### Calculated mean nearest-neighbour distance, effective electron mass and minimum direct gap of crystals of space group Cmcm

We calculated the mean nearest-neighbour distance, effective electron mass and minimum direct gap of 14 crystals of space group Cmcm with r2SCAN, using the unnamed code, and collected the results in the table below. Unlike the other columns, the mean atomic mass needs no calculation. The formula gives it.

```
crystal	mean nearest-neighbour distance (Å)	electron mass (mₑ)	mean atomic mass (u)	minimum direct gap (eV)
AgC2N3	1.3330	0.445	29	3.6
LiH2ClO	1.4313	0.471	12	6.2
CaTeO4	1.8998	0.515	39	3.3
Na2MoO4	1.9176	4.333	29	4.9
Na2WO4	1.9243	0.665	42	5.3
Te6Br2O11	2.0357	0.924	58	3.0
BaNiO2	2.0812	1.429	57	0.8
SrZnO2	2.1190	0.334	46	2.7
WPb3BrClO5	2.2454	1.868	91	3.0
Tl2PbO3	2.2529	0.155	111	0.4
Rb2PbO3	2.3263	0.469	71	1.8
SrPtS2O	2.3858	0.609	73	0.8
BaCaSO	2.5161	0.679	56	2.6
BaSe3	2.5955	0.272	94	0.4
```

On the whole, the minimum direct gap drops as the mean atomic mass rises, though not in every case. WPb3BrClO5 and BaNiO2 run the other way. The mean atomic mass of WPb3BrClO5, at 91 u, is higher than the 57 u of BaNiO2, yet the minimum direct gap of WPb3BrClO5 is larger, at 3.0 eV against 0.8 eV.

Likewise, Na2WO4 has a higher mean atomic mass than AgC2N3, at 42 u against 29 u, and still a larger minimum direct gap, at 5.3 eV against 3.6 eV. The mean minimum direct gap is 1.3 eV among the 3 crystals that contain barium and 3.2 eV among the others.